### Crystals of space group R3m: minimum direct gaps

The minimum direct gaps given here for 12 crystals of space group R3m come from HSE06 calculations in the unnamed code. The crystal structures were relaxed beforehand with PBEsol. Mean atomic mass is derived from composition and is not a calculated result.

```
crystal      minimum direct gap (eV)  mean atomic mass (u)
Al2O3                            5.9                 20.39
Si4Ge                            2.0                 36.99
Y2AlGaN4                         2.1                 41.32
ScInCdO4                         2.7                 48.03
GaInCdO4                         2.2                 51.56
Zn5Se2S3                         2.7                 58.10
Mg5Zn3Se8                        1.4                 59.34
GaIn6P7                          1.3                 69.68
ZnCd3SeS3                        2.2                 72.22
GeSnSeS                          0.3                 75.59
ZnPb3Te2Se2                      1.0                137.52
CdPb3Te2Se2                      1.0                143.39
```

Crystals with a higher mean atomic mass mostly have a smaller minimum direct gap. Against this, Zn5Se2S3 has a higher mean atomic mass than Si4Ge (58.10 u against 36.99 u) but a larger minimum direct gap (2.7 eV against 2.0 eV). ZnCd3SeS3 is also an exception: its mean atomic mass is higher than that of Mg5Zn3Se8 (72.22 u against 59.34 u), yet its minimum direct gap, 2.2 eV, is larger than the 1.4 eV of Mg5Zn3Se8.